Effective electron mass and band gap computed for crystals that contain chlorine

10 crystals that contain chlorine were calculated with r2SCAN+D3(BJ) in VASP 6.6.1. The table gives their effective electron mass and band gap. Geometry relaxation was done separately, with PBEsol. Unlike the other columns, mean atomic mass follows directly from the formula.

```json
[
  {"crystal": "Mg4PNCl2", "structure": "I-4m2", "mean atomic mass (u)": 26.6, "electron mass (mₑ)": 0.3, "band gap (eV)": 2.25},
  {"crystal": "Mg4AsNCl2", "structure": "I-4m2", "mean atomic mass (u)": 32.1, "electron mass (mₑ)": 0.2, "band gap (eV)": 1.86},
  {"crystal": "Mg4SbNCl2", "structure": "I-4m2", "mean atomic mass (u)": 38.0, "electron mass (mₑ)": 0.2, "band gap (eV)": 1.11},
  {"crystal": "Li2AgCl3", "structure": "Immm", "mean atomic mass (u)": 38.0, "electron mass (mₑ)": 0.5, "band gap (eV)": 3.24},
  {"crystal": "Cs2LiGaCl6", "structure": "R-3m", "mean atomic mass (u)": 55.5, "electron mass (mₑ)": 0.9, "band gap (eV)": 3.73},
  {"crystal": "Cs4NaLiGa2Cl12", "structure": "R3m", "mean atomic mass (u)": 56.3, "electron mass (mₑ)": 0.9, "band gap (eV)": 3.82},
  {"crystal": "Cs2NaGaCl6", "structure": "R-3m", "mean atomic mass (u)": 57.1, "electron mass (mₑ)": 0.8, "band gap (eV)": 3.90},
  {"crystal": "Cs2CdSnCl6", "structure": "P4/mmm", "mean atomic mass (u)": 71.0, "electron mass (mₑ)": 0.4, "band gap (eV)": 0.41},
  {"crystal": "Cs2SnPbCl6", "structure": "P4/mmm", "mean atomic mass (u)": 80.4, "electron mass (mₑ)": 0.2, "band gap (eV)": 1.38},
  {"crystal": "Bi2SeCl2O", "structure": "P-4m2", "mean atomic mass (u)": 97.3, "electron mass (mₑ)": 0.3, "band gap (eV)": 1.17}
]
```

Crystals with a larger effective electron mass mostly have a larger band gap as well. Counterexample: Cs2CdSnCl6, effective electron mass 0.4 mₑ, band gap 0.41 eV, against Mg4AsNCl2, effective electron mass 0.2 mₑ, band gap 1.86 eV. The effective electron mass is larger for Cs2CdSnCl6, the band gap smaller. Mean effective electron mass: 0.9 mₑ for the 3 entries that contain gallium, 0.3 mₑ for the rest.